Calculations with PET-MAD-S 1.6, performed in UPET, provide the mean nearest-neighbour distance and minimum optical phonon frequency of the 10 crystals that contain tin shown below. Unlike the other columns, the mean atomic mass is derived from the formula rather than from the calculations.

```
crystal,mean atomic mass (u),mean nearest-neighbour distance (Å),min. optical phonon at Γ (cm⁻¹)
Si3Ge2SnC2 (Pm),47,2.07,67.5
SnPbO3 (Amm2),75,2.11,-59.9
Sn5PbC6 (P3m1),73,2.19,48.8
Ti2MoSnS8 (C2/m),47,2.44,63.1
CuAuPd2Sn2 (P-3m1),118,2.73,28.6
SiSn3Pb (R3m),118,2.73,21.1
CdSn4Te3S2 (I4mm),103,2.87,-117.4
AuSn2Pb2 (Aea2),170,2.92,28.4
CdSn4Te4Se (I4mm),118,3.03,-70.2
Na2SnPbI6 (P4/mmm),113,3.37,-89.4
```

Values of the minimum optical phonon frequency extend from 67.5 cm⁻¹ in the case of Si3Ge2SnC2 to -117.4 cm⁻¹ in the case of CdSn4Te3S2. Crystals with a larger mean nearest-neighbour distance generally have a lower minimum optical phonon frequency. The tendency does not hold for CuAuPd2Sn2 and SnPbO3: CuAuPd2Sn2 has the larger mean nearest-neighbour distance of the two, 2.73 Å against 2.11 Å, but its minimum optical phonon frequency, 28.6 cm⁻¹, is higher than that of SnPbO3, -59.9 cm⁻¹. With almost equal mean nearest-neighbour distance values of 2.07 Å and 2.11 Å, Si3Ge2SnC2 and SnPbO3 nevertheless show distinctly different minimum optical phonon frequency values, 67.5 cm⁻¹ and -59.9 cm⁻¹.

Imaginary phonon frequencies appear in the table with a negative sign. Their presence means that the structure, as given, is not stable.